### Crystals of four elements: calculated density of states near the Fermi level and formation energy

The table below summarises the density of states near the Fermi level and formation energy of 11 crystals of four elements. All values were obtained from PBE+D3 calculations performed in CP2K 2026.2.

```
crystal             DOS within 0.2 eV of the Fermi level (states/eV per atom)  formation energy (eV/atom)
GaInSbAs (R3m)                                                           0.11                     -0.1424
AlGaSbN (Pmm2)                                                           0.31                     -0.1949
ZnCuSn2O4 (I4mm)                                                         0.21                     -0.9174
MgCuPCl (P4/mmm)                                                         0.65                     -0.3923
AlIn2AsN2 (P3m1)                                                         0.27                     -0.2682
Al2In3BiAs4 (R3m)                                                        0.10                     -0.1987
AlIn3SbN3 (R3m)                                                          0.30                      0.0534
Si2Ge3Sn2C (Pm)                                                          0.04                      0.2699
La6ZnSiC2 (P4/mmm)                                                       0.94                     -0.1103
Si2Ge3Pb2C (Pm)                                                          0.14                      0.4198
GaInAsN (P3m1)                                                           0.11                     -0.1177
```

Comparison of the density of states near the Fermi level with the formation energy reveals no consistent trend across these crystals. The density of states near the Fermi level is highest for La6ZnSiC2, at 0.94 states/eV per atom, and lowest for Si2Ge3Sn2C, at 0.04 states/eV per atom. Calculations of this sort leave open whether every crystal here can be made, and some remain purely theoretical.